## Table of elastic constant C44, maximum zone-centre phonon frequency without LO shift, density and elastic constant C12 for crystals of space group Im-3m

Below are 7 crystals of space group Im-3m. Their elastic constant C44, maximum zone-centre phonon frequency without LO shift, density and elastic constant C12 come from calculations with PET-MAD-S 1.6 in UPET 0.3.1.

| crystal | C44 (GPa) | max. phonon at Γ, no LO shift (cm⁻¹) | density (g/cm³) | C12 (GPa) |
|---|---|---|---|---|
| Cs3RbF4 | 2.7 | 152 | 5.0 | 6.26 |
| Cs3RbI4 | 6.7 | 74 | 4.3 | 5.12 |
| Cs3RbBr4 | 8.1 | 91 | 4.2 | 5.28 |
| Cs3RbCl4 | 10.4 | 128 | 3.8 | 6.28 |
| Ti7Nb | 32.7 | 229 | 5.1 | 113.13 |
| Nb3W5 | 81.2 | 223 | 14.9 | 130.42 |
| ZrV3Rh12 | 165.1 | 252 | 11.1 | 167.71 |

ZrV3Rh12 has the highest maximum zone-centre phonon frequency without LO shift in the table, at 252 cm⁻¹. Cs3RbI4 has the lowest maximum zone-centre phonon frequency without LO shift, at 74 cm⁻¹. The elastic constant C12 and the maximum zone-centre phonon frequency without LO shift tend to rise together. A crystal with a higher elastic constant C12 usually has a higher maximum zone-centre phonon frequency without LO shift too. Cs3RbCl4 and Cs3RbF4 go against this trend. The elastic constant C12 of Cs3RbCl4 is higher (6.28 GPa against 6.26 GPa). But its maximum zone-centre phonon frequency without LO shift is lower (128 cm⁻¹ against 152 cm⁻¹).